### Calculated density and volume per atom of crystals that contain germanium

The values in the table were not taken from experiment but calculated with LDA in GPAW: they gave the density and volume per atom of 12 crystals that contain germanium. Only the mean atomic mass was independent of the calculations, being fixed by the formula of each crystal.

| crystal | structure | density (g/cm³) | mean atomic mass (u) | volume per atom (Å³) |
|---|---|---|---|---|
| GeC7 | P-43m | 4.674 | 19.59 | 6.960 |
| SrGe2 | P6/mmm | 5.369 | 77.63 | 24.009 |
| Si5Ge2Sn5 | P3m1 | 4.798 | 73.27 | 25.356 |
| Si2GeC | P-4m2 | 3.993 | 35.20 | 14.641 |
| Ge3C2 | Cm | 5.978 | 48.38 | 13.441 |
| Fe2CoGe | F-43m | 9.315 | 60.81 | 10.841 |
| Si3GeO8 | Pmmm | 4.843 | 23.74 | 8.139 |
| HfNiGe | half-Heusler | 10.899 | 103.27 | 15.734 |
| Pd2GePb | Pmn2_1 | 11.558 | 123.17 | 17.696 |
| YTaGe2O8 | I-4 | 7.330 | 45.26 | 10.253 |
| Mg4GeSn | P4/mmm | 3.534 | 48.09 | 22.598 |
| W2Ge | P-31m | 13.655 | 146.77 | 17.849 |

In this set, the density ranged from 3.534 g/cm³ for Mg4GeSn to 13.655 g/cm³ for W2Ge. As a rule, though not without exceptions, the crystals with the higher density were also those with the higher mean atomic mass. For YTaGe2O8 compared with Si5Ge2Sn5, the tendency was reversed. The density was 7.330 g/cm³ against 4.798 g/cm³, while the mean atomic mass was 45.26 u against 73.27 u, so YTaGe2O8 had the higher density and still the lower mean atomic mass. Despite having the heavier atoms, Si5Ge2Sn5 was the less dense crystal. Its volume per atom was 25.356 Å³, while that of YTaGe2O8 was 10.253 Å³. Density is the mean atomic mass divided by the volume per atom, and here the volume ratio exceeded the mass ratio. Averaged over the 3 crystals that contain silicon, the density was 4.545 g/cm³. The remaining crystals averaged 8.035 g/cm³.